## Formation energy, product of resistivity and mean free path and basal-plane Drude plasma energy for a set of crystals of two elements

The following table contains calculated values of the formation energy, product of resistivity and mean free path and basal-plane Drude plasma energy for 10 crystals of two elements. The calculations were carried out in VASP with PBEsol.

```
crystal,structure,formation energy (eV/atom),resistivity × mean free path (×10⁻¹⁶ Ω m²),basal-plane Drude plasma energy (eV)
AgIr,WC type,0.3752,7.59,7.1
CoRh,P4/nmm,0.0663,5.00,6.5
CuSn3,P4/mmm,0.0600,7.70,9.5
Ru3Mo,P-6m2,0.0436,5.53,7.3
PtRu2,P6_3/mmc,0.0213,5.06,7.4
NbMo2,P4/mmm,-0.1063,7.18,7.9
HgPd,P4/mmm,-0.2306,12.29,5.9
Al4Co,I4/mmm,-0.2434,9.75,6.7
CaPt5,P6/mmm,-0.5006,11.63,4.7
ZrGa3,I4/mmm,-0.5533,15.33,5.2
```

A larger product of resistivity and mean free path tends to go with a lower formation energy in this table. AgIr and PtRu2 run against this tendency. Although AgIr has the larger product of resistivity and mean free path (7.59 ×10⁻¹⁶ Ω m², compared with 5.06 ×10⁻¹⁶ Ω m² for PtRu2), its formation energy of 0.3752 eV/atom is higher than the 0.0213 eV/atom of PtRu2. Similarly, the tendency is not reproduced in the comparison of CuSn3 with NbMo2. Of the two, CuSn3 has the larger product of resistivity and mean free path (7.70 ×10⁻¹⁶ Ω m², compared with 7.18 ×10⁻¹⁶ Ω m² for NbMo2), while its formation energy (0.0600 eV/atom) is higher than that of NbMo2 (-0.1063 eV/atom).